For 7 crystals that contain magnesium, the minimum direct gaps were calculated with WC using SIESTA, and the results are collected in the following table. Before these calculations, the structures had been relaxed with r2SCAN. While the other quantities were calculated, the mean atomic mass is obtained simply from the formula.

| crystal | structure | mean atomic mass (u) | minimum direct gap (eV) |
|---|---|---|---|
| K2MgC2O6 | R-3m | 20.23 | 4.00 |
| Ba3MgNb2O9 | P-3m1 | 51.07 | 2.92 |
| SrMg2As2 | P-3m1 | 57.21 | 1.56 |
| Mg4PbSe2S3 | I4mm | 55.85 | 1.13 |
| Mg3As2 | Pn-3m | 44.55 | 0.68 |
| Mg2Hg2Te3S | Pmm2 | 108.08 | 0.55 |
| Mg3ZnTe4 | Cmmm | 81.09 | 0.47 |

- Of all the entries, Mg3ZnTe4 shows the smallest minimum direct gap and K2MgC2O6 the largest, with values of 0.47 eV and 4.00 eV respectively.
- In general, the minimum direct gap is smaller where the mean atomic mass is higher, with some exceptions.
- The comparison of SrMg2As2 with Mg3As2 runs against this pattern. Although SrMg2As2 has a higher mean atomic mass (57.21 u versus 44.55 u), its minimum direct gap of 1.56 eV is larger than that of Mg3As2 (0.68 eV).